For 14 crystals that contain titanium I computed the mean nearest-neighbour distance, Poisson's ratio, Debye temperature and Young's modulus using PET-OMAD-S as implemented in UPET 0.3.1. The values are collected below.

```
crystal     structure  mean nearest-neighbour distance (Å)  Poisson's ratio  elastic Debye temperature (K)  Young's modulus (GPa)
TiIn           P4/mmm                                2.957             0.27                          336.8                    134
ScTi             Pmma                                2.886             0.33                          318.4                     69
ZrTiTaAl5      P4/mmm                                2.819             0.25                          441.4                    165
TiGa2Ag        P4/mmm                                2.776             0.32                          309.6                    112
TiNbRu6        P4/mmm                                2.689             0.32                          427.2                    279
Ti5Ru4W        P4/mmm                                2.642             0.31                          413.6                    229
Ti3Nb3Si4        Amm2                                2.501             0.24                          556.7                    252
TiZnCuAgS4        I-4                                2.300             0.38                          266.9                     55
ZrHf2TiN4          Cm                                2.195             0.25                          551.2                    358
Hf2TiNb3N6       P3m1                                2.179             0.27                          583.5                    381
TiNbCN          I-4m2                                2.131             0.24                          754.8                    414
Ti3V2N5          R-3m                                2.066             0.27                          808.3                    381
Ti2VMoN2         Imm2                                1.984             0.30                          550.2                    235
Mg2TiSiO6          R3                                1.857             0.27                          789.6                    250
```

TiIn has the largest mean nearest-neighbour distance in the table, 2.957 Å, and Mg2TiSiO6 the smallest, 1.857 Å. There is a tendency for the Debye temperature to be lower in crystals whose mean nearest-neighbour distance is larger, but it does not hold for every pair. ZrTiTaAl5 does not fit this: its mean nearest-neighbour distance is larger than that of TiZnCuAgS4 (2.819 Å against 2.300 Å), yet its Debye temperature is higher (441.4 K against 266.9 K). Hf2TiNb3N6 and Ti2VMoN2 likewise break the pattern. Of the two, Hf2TiNb3N6 has the larger mean nearest-neighbour distance, 2.179 Å against 1.984 Å for Ti2VMoN2. Even so, the Debye temperature I obtained for Hf2TiNb3N6, 583.5 K, is higher than the 550.2 K of Ti2VMoN2.

Some of these crystals exist only on paper, and calculations like these do not show which of them can be made.